For 6 films that contain sulfur, the surface energy and mean nearest-neighbour distance were calculated with PET-OMat-S, using UPET. The results are collected in the table that follows.

```
crystal         crystal structure    film  surface energy (J/m²)  mean nearest-neighbour distance (Å)
BaZrS3(11-20)                P3m1   6.7 Å                   0.00                               2.5490
PbSnS2(010)                  Amm2   8.2 Å                   0.22                               2.6501
LiZnPS4(100)                  I-4   5.7 Å                   0.22                               2.1233
Na2S(001)                    Pnma   8.3 Å                   0.35                               2.7069
Sc2S3(010)                   C2/m  10.9 Å                   0.45                               2.4983
Mg4Se3S(11-20)                R3m  10.3 Å                   0.46                               2.5004
```

Of all the entries, Mg4Se3S(11-20) shows the highest surface energy and BaZrS3(11-20) the lowest: 0.46 J/m² against 0.00 J/m². Within this set, mean nearest-neighbour distance and surface energy vary without an evident link.